We calculated the maximum shift of a host atom and defect formation energy of 11 point defects in crystals that contain sulfur with r2SCAN+rVV10, using the unnamed plane-wave code, and list them in the table.

```
crystal     crystal structure                                                                        defect  max. shift of a host atom (Å)  defect formation energy (eV)
Mo4Te4Se3S               P3m1                             Mo-on-Se antisite (site 3 of 3), cell of 48 atoms                            0.1                          5.09
W4Se7S                     Pm                                     W vacancy (site 2 of 4), cell of 23 atoms                            0.4                          4.98
Mo4Se7S                  P3m1                                             Mo interstitial, cell of 37 atoms                            0.3                          4.24
TiSnS4                  P-3m1                                    S vacancy (next to 3 Sn), cell of 23 atoms                            1.2                          1.99
TaS2                      R3m                                     S vacancy (site 1 of 4), cell of 23 atoms                            0.3                          1.69
Cu3PS4                 Pmn2_1                                              H interstitial, cell of 33 atoms                            0.6                          1.49
Ge3SnSe2S2                 Pm                                              S interstitial, cell of 33 atoms                            0.8                          1.00
ZnCdSeS                  Pmm2  Se-on-S antisite, +0.75% biaxial strain in the (100) plane, cell of 32 atoms                            0.1                          0.29
CdSn5S6                    Pm                             Cd-on-Sn antisite (site 3 of 5), cell of 24 atoms                            0.3                          0.22
SnS                      Pnma                                             Li interstitial, cell of 33 atoms                            0.5                         -0.13
GeSnSeS                    Pm                    S-on-Se antisite (next to 2 Ge and 1 Sn), cell of 32 atoms                            0.1                         -0.19
```

The highest defect formation energy belongs to the Mo-on-Se antisite in Mo4Te4Se3S (5.09 eV) and the lowest to the S-on-Se antisite in GeSnSeS (-0.19 eV). Knowing the defect formation energy of one of these crystals tells us little about its maximum shift of a host atom. Averaged over the 5 crystals that contain tin, the defect formation energy comes to 0.58 eV. For the remaining crystals the mean is 2.96 eV.